# Crystals of space group I-4: band gaps

Listed here are 10 crystals of space group I-4 together with their band gaps. The values come from PBE0 calculations run in VASP. These calculations start from structures that had already been relaxed with PBE. Mean atomic masses are derived from the formulas and are not outputs of the calculations.

```
crystal     mean atomic mass (u)  band gap (eV)
In2CdTe4                  121.78           2.15
Ga2CdTe4                  108.89           2.40
Al2CdTe4                   96.68           3.04
AlIn4As5                   86.09           1.20
Ga5As4P                    67.93           1.93
SrHfTiPbO6                 61.72           4.59
HfGe5N8                    46.69           3.19
ZrHfTi2O8                  41.12           5.51
HfSi4GeN8                  33.97           4.43
TiSi4GeN8                  24.64           4.71
```

The largest band gap in the table belongs to ZrHfTi2O8, at 5.51 eV, and the smallest to AlIn4As5, at 1.20 eV. Crystals with a higher mean atomic mass tend to have a smaller band gap. One exception is In2CdTe4. Its mean atomic mass of 121.78 u is higher than the 86.09 u of AlIn4As5, but its band gap, 2.15 eV, is larger than that of AlIn4As5, 1.20 eV.

These results say nothing about whether each crystal can actually be made. Some are known only from calculations.